### The maximum atomic spin moment and maximum gap near the Fermi level of point defects in crystals that contain lithium

This table covers 7 point defects in crystals that contain lithium. For each, the maximum atomic spin moment and maximum gap near the Fermi level were computed with r2SCAN+rVV10. VASP was used. Relaxation of the structures was done beforehand, with PBEsol.

```
crystal      crystal structure                                      defect  max. spin moment of an atom (μB)  max. gap near the Fermi level (eV)
Na3Li3I2Cl4               P2/m  Cl vacancy (site 2 of 2), cell of 23 atoms                             0.022                                1.72
Li6MgF8                  Fm-3m   F vacancy (5-fold site), cell of 29 atoms                             0.067                                5.75
LiAlH4                   P-43m                  Cd-doped, cell of 48 atoms                             0.074                                3.62
LiAgCl2                    R3m                  Te-doped, cell of 28 atoms                             0.380                                2.27
LiBO2                   P2_1/c                 B vacancy, cell of 31 atoms                             0.481                                3.20
LiAlO2                P4_12_12                Al vacancy, cell of 31 atoms                             0.572                                4.15
LiTaO3                    Cmcm                  Mo-doped, cell of 30 atoms                             0.842                                2.13
```

No clear tendency links the maximum gap near the Fermi level to the maximum atomic spin moment in these data. A mean maximum atomic spin moment of 0.632 μB is obtained for the 3 crystals that contain oxygen. The remaining crystals give 0.136 μB. At the top of the range in maximum atomic spin moment stands Mo-doped LiTaO3, with 0.842 μB. At the bottom stands the Cl vacancy in Na3Li3I2Cl4, with 0.022 μB.